Below are 12 crystals of three elements with their maximum atomic spin moment and Fermi velocity. All values were calculated with PBEsol using GPAW.

```
crystal            max. spin moment of an atom (μB)  mean Fermi velocity (×10⁵ m/s)
CoAgRu (I4mm)                                  0.19                           2.807
ZnCo2As (Heusler)                              0.67                           4.174
CoNiMo (I4mm)                                  0.81                           2.853
AlFeRe2 (Pmmm)                                 0.89                           3.358
VGe2Pb (P4/mmm)                                1.44                           4.294
ScMnC2 (R-3m)                                  1.91                           3.641
Co2PtRh (P2/m)                                 1.94                           2.398
VMnSb2 (P-3m1)                                 2.79                           2.191
CrAgTe2 (P-3m1)                                2.93                           4.215
Mn2CoPd (P4/mmm)                               3.33                           3.128
Mn2TeO (P-4m2)                                 3.41                           3.069
MnZnS2 (P-6m2)                                 4.14                           2.294
```

The largest maximum atomic spin moment belongs to MnZnS2 and the smallest maximum atomic spin moment to CoAgRu. No clear link between the Fermi velocity and the maximum atomic spin moment appears in these data. ZnCo2As (4.174 ×10⁵ m/s) and CrAgTe2 (4.215 ×10⁵ m/s) differ little in Fermi velocity. Their maximum atomic spin moment, however, is 0.67 μB and 2.93 μB respectively. Splitting the table, the 5 crystals that contain manganese give a mean maximum atomic spin moment of 3.12 μB, and the rest give 1.27 μB.